The values below are calculated, not measured. They give the mean nearest-neighbour distance and surface energy of 12 films that contain nickel, from SevenNet-l3i5 runs in SevenNet.

| crystal | crystal structure | film | mean nearest-neighbour distance (Å) | surface energy (J/m²) |
|---|---|---|---|---|
| Al2NiPt(110) | P4/mmm | 10.5 Å | 2.51 | 1.3 |
| CoNiSi4(100) | Pmmn | 3.8 Å | 2.27 | 1.5 |
| In3Ni2(10-10) | P-3m1 | 7.5 Å | 2.58 | 0.9 |
| AlNi(110) | CsCl type | 6.1 Å | 2.47 | 1.5 |
| Al2NiRu(110) | P4/mmm | 12.6 Å | 2.50 | 1.8 |
| Hf2NiRu(110) | Heusler | 9.1 Å | 2.62 | 1.1 |
| Ni3Se4(001) | C2/m | 15.8 Å | 2.36 | 0.7 |
| Fe5Ni(010) | Cmmm | 12.1 Å | 2.45 | 1.9 |
| FeNi4Pt2(11-20) | R-3m | 4.0 Å | 2.34 | 1.8 |
| NaNiO2(100) | C2/m | 7.5 Å | 2.01 | 1.1 |
| NiCu(10-10) | R-3m | 5.0 Å | 2.44 | 1.8 |
| NiPtSi2(100) | Pmn2_1 | 7.0 Å | 2.31 | 1.5 |

We see no clear link between the surface energy and the mean nearest-neighbour distance in these data.